**Table of maximum atomic spin moment, c-axis Drude plasma energy, product of resistivity and mean free path and density for crystals that contain ruthenium**

For 11 crystals that contain ruthenium, I computed the maximum atomic spin moment, c-axis Drude plasma energy, product of resistivity and mean free path and density with VASP at the PBE level, and the results are collected in the following table.

| crystal | structure | max. spin moment of an atom (μB) | c-axis Drude plasma energy (eV) | resistivity × mean free path (×10⁻¹⁶ Ω m²) | density (g/cm³) |
|---|---|---|---|---|---|
| TiTaCoRu | P4mm | 1.299 | 3.921 | 12.597 | 11.0 |
| TiNbCoRu | P4mm | 1.283 | 3.772 | 12.137 | 8.5 |
| TiCoCuRu | P4mm | 1.097 | 4.399 | 9.361 | 8.6 |
| Co2AgRu | P3m1 | 1.738 | 3.568 | 8.255 | 10.1 |
| NiCu2Ru | P4/mmm | 0.803 | 4.044 | 7.233 | 9.6 |
| Co2CuRu | P-6m2 | 1.266 | 4.996 | 7.029 | 9.8 |
| Co3Ru | P-6m2 | 1.715 | 4.639 | 6.394 | 9.8 |
| CoRu | P3m1 | 1.471 | 4.855 | 6.269 | 10.7 |
| CoRhRu2 | P-6m2 | 1.154 | 5.053 | 5.670 | 11.5 |
| CoRu2 | CdI2 type | 1.266 | 6.750 | 4.119 | 11.2 |
| CoRu | P4/mmm | 0.771 | 7.528 | 4.022 | 10.9 |

At 12.597 ×10⁻¹⁶ Ω m², the product of resistivity and mean free path of TiTaCoRu is the largest in the set. The smallest product of resistivity and mean free path belongs to CoRu (P4/mmm), with 4.022 ×10⁻¹⁶ Ω m². A higher c-axis Drude plasma energy usually goes with a smaller product of resistivity and mean free path in this table. TiTaCoRu does not fit this tendency: its c-axis Drude plasma energy is higher than that of Co2AgRu (3.921 eV against 3.568 eV), yet its product of resistivity and mean free path is larger (12.597 ×10⁻¹⁶ Ω m² against 8.255 ×10⁻¹⁶ Ω m²). Crystals that contain titanium, of which there are 3, average 11.365 ×10⁻¹⁶ Ω m² in product of resistivity and mean free path, while the others average 6.124 ×10⁻¹⁶ Ω m².